For 7 crystals that contain zirconium, the formation energy and minimum direct gap were computed with LDA. The program used was SIESTA 5.4.2. The table summarises the results. Unlike the other columns, the mean atomic mass does not come from the calculations but from the formula of each crystal.

```
crystal                    formation energy (eV/atom)  mean atomic mass (u)  minimum direct gap (eV)
ZrPtSe2S2 (P2/m)                              -0.9541                    85                      0.5
ZrHf3Se2S6 (Pm)                               -1.7575                    81                      0.4
Zr2SeS3 (P3m1)                                -1.7126                    60                      0.9
Zr2HfO6 (Immm)                                -4.0306                    51                      3.6
BaCaZr2O6 (Amm2)                              -3.7315                    46                      3.6
SrZrO3 (cubic perovskite)                     -3.8258                    45                      3.5
SrCaZr2O6 (I-42m)                             -3.7786                    41                      3.7
```

Of the crystals in the table, ZrPtSe2S2 has the highest formation energy, -0.9541 eV/atom, and Zr2HfO6 has the lowest, -4.0306 eV/atom. Broadly speaking, the mean atomic mass increases with the formation energy in this set, so that a higher formation energy generally means a higher mean atomic mass. Not every crystal fits this picture. For SrCaZr2O6 the formation energy is -3.7786 eV/atom, which is higher than the -4.0306 eV/atom of Zr2HfO6, but for Zr2HfO6 the mean atomic mass is 51 u, and that of SrCaZr2O6, 41 u, is lower. Of the crystals in the table, 3 contain sulfur. Their mean formation energy is -1.4747 eV/atom, whereas the remaining crystals have a mean of -3.8416 eV/atom.